For 12 crystals that contain nickel, the density of states near the Fermi level and formation energy given here come from PBEsol calculations run in GPAW 26.7.0. Mean atomic masses are taken from the formulas, not from the calculations.

```
crystal             DOS within 0.2 eV of the Fermi level (states/eV per atom)  formation energy (eV/atom)  mean atomic mass (u)
Ba2NiWSe6 (Fm-3m)                                                        0.71                       -0.80                 99.10
Al4CoNiIr2 (I4mm)                                                        0.38                       -0.75                 76.25
Zr2HfAl3Ni3 (Amm2)                                                       0.46                       -0.67                 68.66
Ni6Si2Ge (P-62m)                                                         0.37                       -0.51                 53.44
TiNi2PdSi4 (Pm)                                                          0.48                       -0.51                 48.00
NiMoSi2 (P2_1)                                                           0.40                       -0.45                 52.70
InNi2Sb (Pmn2_1)                                                         0.38                       -0.20                 88.49
NiTe (P6_3/mmc)                                                          0.58                       -0.17                 93.15
In2Ni2Ag (P3m1)                                                          0.57                       -0.09                 90.98
Al7Ni (P-6m2)                                                            0.40                       -0.09                 30.95
Ni2CuW (Heusler)                                                         0.86                        0.10                 91.19
Li3NiC4 (Immm)                                                           0.13                        0.21                 15.94
```

As a rule, though not strictly, densities of states near the Fermi level and mean atomic masses rise together in this table. The tendency does not hold for TiNi2PdSi4 and InNi2Sb. With a higher density of states near the Fermi level (0.48 states/eV per atom against 0.38 states/eV per atom), TiNi2PdSi4 still has a lower mean atomic mass (48.00 u against 88.49 u).